For 9 crystals that contain tantalum, the shear modulus and maximum zone-centre phonon frequency without LO shift were calculated with EAM in LAMMPS 22 Jul 2025 and are given in the table.

```
crystal,structure,shear modulus (GPa),"max. phonon at Γ, no LO shift (cm⁻¹)"
TaMo6,Fmmm,114,281
Ta2W2Mo,I4mm,107,202
Ta2W2Mo,Cm,109,228
TaMo5,P2/m,114,274
TiTaCu2,Heusler,36,258
Ta2Mo3,R-3m,98,237
TiTa6,R-3,63,225
TiTaCo6,P4/mmm,68,325
TiTa,Cmmm,49,243
```

Sorting by the maximum zone-centre phonon frequency without LO shift gives no clear order in the shear modulus. Although Ta2W2Mo (Cm) and TiTa6 are close in maximum zone-centre phonon frequency without LO shift (228 cm⁻¹ against 225 cm⁻¹), their shear moduli are 109 GPa and 63 GPa.